### Overview of density and volume per atom in crystals that contain sulfur

The values below are density and volume per atom of 10 crystals that contain sulfur, computed with BLYP+D3(BJ) as implemented in VASP 6.6.1. The mean atomic mass is not a calculated result but follows from the formula.

| crystal | density (g/cm³) | mean atomic mass (u) | volume per atom (Å³) |
|---|---|---|---|
| MnS (rock salt) | 4.566 | 43 | 15.8 |
| VS2 (CdI2 type) | 3.976 | 38 | 16.0 |
| MoS2 (R3m) | 5.172 | 53 | 17.1 |
| MgS (wurtzite) | 2.149 | 28 | 21.8 |
| BiS (CsCl type) | 8.743 | 121 | 22.9 |
| TlS (CsCl type) | 8.377 | 118 | 23.4 |
| EuS (rock salt) | 6.327 | 92 | 24.1 |
| CdS (zinc blende) | 4.722 | 72 | 25.4 |
| PbS (WC type) | 7.415 | 120 | 26.8 |
| PbS (P6_3mc) | 7.347 | 120 | 27.0 |

Crystals with a higher mean atomic mass mostly have a higher density as well, though not without exception. Against this tendency, PbS (P6_3mc) combines a higher mean atomic mass than TlS (120 u against 118 u) with a density that is lower (7.347 g/cm³ against 8.377 g/cm³).

PbS (P6_3mc) is less dense than TlS even though its atoms are heavier. The reason is the volume per atom: 27.0 Å³ for PbS (P6_3mc) against 23.4 Å³ for TlS. Density is mean atomic mass divided by volume per atom, so the extra volume outweighs the extra mass. The density ranges from 2.149 g/cm³ for MgS to 8.743 g/cm³ for BiS.